Table of surface energy, work function and mean nearest-neighbour distance for films with (11-20) faces that contain titanium

I calculated the surface energy, work function and mean nearest-neighbour distance of 18 films with (11-20) faces that contain titanium with PBEsol in GPAW 26.7.0, and the table below lists the results.

| crystal | crystal structure | film | surface energy (J/m²) | work function (eV) | mean nearest-neighbour distance (Å) |
|---|---|---|---|---|---|
| HfTi2(11-20) | P-6m2 | 11.6 Å | 2.112 | 4.41 | 2.7330 |
| TiP(11-20) | P6_3/mmc | 6.9 Å | 1.902 | 4.40 | 2.3709 |
| TiNiSi4(11-20) | R-3m | 3.6 Å | 1.635 | 4.35 | 2.3028 |
| TiMoC2(11-20) | R-3m | 6.1 Å | 3.264 | 4.19 | 2.0501 |
| TiAl3Cu(11-20) | P3m1 | 4.2 Å | 1.406 | 4.18 | 2.5571 |
| TiTaC2(11-20) | R-3m | 6.2 Å | 3.906 | 4.12 | 2.0816 |
| TiNbC2(11-20) | R-3m | 6.2 Å | 3.732 | 3.97 | 2.0737 |
| TiRh(11-20) | R-3m | 8.8 Å | 1.997 | 3.94 | 2.5516 |
| TiWC(11-20) | P3m1 | 6.0 Å | 3.653 | 3.72 | 2.0461 |
| TiS(11-20) | WC type | 8.1 Å | 1.968 | 3.68 | 2.4065 |
| TiTaSi2(11-20) | P-6m2 | 7.3 Å | 2.146 | 3.59 | 2.5840 |
| TiAl(11-20) | WC type | 5.7 Å | 1.654 | 3.54 | 2.6869 |
| TiNb4AlC2(11-20) | P-6m2 | 7.7 Å | 2.796 | 3.53 | 2.2774 |
| ZrTiC2(11-20) | R-3m | 9.6 Å | 3.568 | 3.51 | 2.1191 |
| Ti2CO(11-20) | R-3m | 4.5 Å | 2.954 | 3.44 | 2.0709 |
| TiTaC(11-20) | R3m | 6.2 Å | 3.468 | 3.42 | 2.0768 |
| TiCu(11-20) | WC type | 5.3 Å | 1.777 | 3.35 | 2.4632 |
| Ti(11-20) | hcp | 5.8 Å | 2.092 | 3.23 | 2.7073 |

Of all entries, TiTaC2(11-20) comes out with the highest surface energy (3.906 J/m²), while TiAl3Cu(11-20) has the lowest (1.406 J/m²). On the whole, the surface energy is lower where the mean nearest-neighbour distance is larger. An exception I find is HfTi2(11-20), whose mean nearest-neighbour distance (2.7330 Å) is larger than that of TiNiSi4(11-20) (2.3028 Å) while its surface energy (2.112 J/m²) is higher than that of TiNiSi4(11-20) (1.635 J/m²). TiNiSi4(11-20) and TiNb4AlC2(11-20) are almost equal in mean nearest-neighbour distance, at 2.3028 Å and 2.2774 Å. Their surface energies, 1.635 J/m² and 2.796 J/m², are not. Mean surface energy: 3.418 J/m² over the 8 crystals that contain carbon, 1.869 J/m² over the rest.